Table of mean nearest-neighbour distance, surface energy and work function for films that contain tungsten

Below are the mean nearest-neighbour distance, surface energy and work function of 6 films that contain tungsten. The values come from PBEsol calculations done in VASP 6.6.1, not from measurement.

```
crystal       crystal structure    film  mean nearest-neighbour distance (Å)  surface energy (J/m²)  work function (eV)
Cu5W(10-10)              P6_322  11.6 Å                                2.494                    2.4               4.296
TiW(010)                   Cmmm   6.8 Å                                2.676                    2.7               4.784
NbWMo(010)                 Fmm2   4.5 Å                                2.598                    3.0               4.568
WMo3(010)                  Cmmm   6.7 Å                                2.650                    3.3               4.839
RhWS2O2(010)               Cmmm  12.0 Å                                2.109                    0.7               5.581
W2Si3Ge(010)               Amm2   6.9 Å                                2.533                    2.3               4.407
```

As a rule, the mean nearest-neighbour distance tends to be larger where the surface energy is higher. An example that does not fit is Cu5W(10-10), whose surface energy (2.4 J/m²) is higher than that of W2Si3Ge(010) (2.3 J/m²), although its mean nearest-neighbour distance (2.494 Å) is smaller than that of W2Si3Ge(010) (2.533 Å).